Results for antimony-doped crystals: distance to the site's neighbours and maximum gap near the Fermi level

This step of the workflow collects the distance to the site's neighbours and maximum gap near the Fermi level of 12 antimony-doped crystals, each calculated with r2SCAN+rVV10 using the unnamed plane-wave code.

| crystal | crystal structure | defect | mean distance to neighbours (Å) | max. gap near the Fermi level (eV) |
|---|---|---|---|---|
| GaP | zinc blende | Sb-doped, cell of 54 atoms | 2.54 | 1.667 |
| Ti3PbO7 | P2_1/m | Sb-doped, cell of 44 atoms | 2.26 | 2.427 |
| SnS2 | CdI2 type | Sb-doped, −1.6% biaxial strain in the (0001) plane, cell of 54 atoms | 2.60 | 1.200 |
| PbTe | rock salt | Sb-doped, cell of 32 atoms | 3.16 | 0.785 |
| In4CuAg3Te8 | P-4 | Sb-doped, cell of 32 atoms | 2.70 | 0.381 |
| GeSnBi4Te8 | C2/m | Sb-doped, cell of 28 atoms | 3.01 | 0.464 |
| WMoS4 | P-6m2 | Sb-doped, cell of 24 atoms | 2.76 | 0.778 |
| W4Te7Se | Cm | Sb-doped, cell of 24 atoms | 2.76 | 0.526 |
| TiSn3S8 | R-3m | Sb-doped, cell of 48 atoms | 2.57 | 0.510 |
| PbO | Pbcm | Sb-doped, cell of 32 atoms | 2.11 | 2.289 |
| Nb2O5 | C2/c | Sb-doped, cell of 42 atoms | 1.98 | 3.137 |
| Cd4Te3S | Pmm2 | Sb-doped, cell of 32 atoms | 2.74 | 0.768 |

Looking at the distance to the site's neighbours column, Sb-doped PbTe comes out on top with 3.16 Å and Sb-doped Nb2O5 at the bottom with 1.98 Å. As a general tendency, the distance to the site's neighbours and the maximum gap near the Fermi level move in opposite directions: crystals whose distance to the site's neighbours is larger usually have a smaller maximum gap near the Fermi level. Sb-doped In4CuAg3Te8 and Sb-doped PbTe are one counterexample. The distance to the site's neighbours of Sb-doped PbTe (3.16 Å) is larger than that of Sb-doped In4CuAg3Te8 (2.70 Å), but the maximum gap near the Fermi level of Sb-doped PbTe (0.785 eV) is larger than that of Sb-doped In4CuAg3Te8 (0.381 eV). Compare Sb-doped GaP and Sb-doped TiSn3S8: the distance to the site's neighbours is nearly equal (2.54 Å and 2.57 Å), yet the maximum gap near the Fermi level differs clearly (1.667 eV and 0.510 eV). The 3 crystals that contain oxygen have a mean distance to the site's neighbours of 2.12 Å, against 2.76 Å for the rest.